Values of band gaps were calculated for 13 crystals of space group Cmc2_1 using HSE06@PBE in GPAW 26.7.0 and are tabulated here. Before the present calculations, each structure was relaxed with r2SCAN. No calculation is needed for the mean atomic mass, which is fixed by the formula.

\begin{tabular}{lrr}
\hline
crystal & mean atomic mass (u) & band gap (eV) \\
\hline
B2O3 & 13.92 & 10.59 \\
La3AlO6 & 53.97 & 6.26 \\
ZnPbF4 & 58.10 & 6.19 \\
Li2GeO3 & 22.42 & 5.66 \\
Zr3N2O3 & 43.71 & 4.29 \\
MgZnCdO3 & 41.68 & 2.43 \\
Cs2S3 & 72.40 & 2.41 \\
In4CO4 & 59.48 & 2.25 \\
Zn2CdTe3 & 104.33 & 1.83 \\
Cs2Se3 & 100.55 & 1.60 \\
Cs2Te3 & 129.72 & 1.09 \\
RbKTe3 & 101.47 & 1.08 \\
Ga2InAs3 & 79.84 & 0.87 \\
\hline
\end{tabular}

As a rule, the mean atomic mass falls as the band gap rises, although individual crystals deviate. ZnPbF4 is an exception to this: its band gap is larger than that of MgZnCdO3 (6.19 eV against 2.43 eV), yet its mean atomic mass is higher (58.10 u against 41.68 u). Of the crystals in the table, B2O3 has the largest band gap, at 10.59 eV, and Ga2InAs3 has the smallest band gap, at 0.87 eV.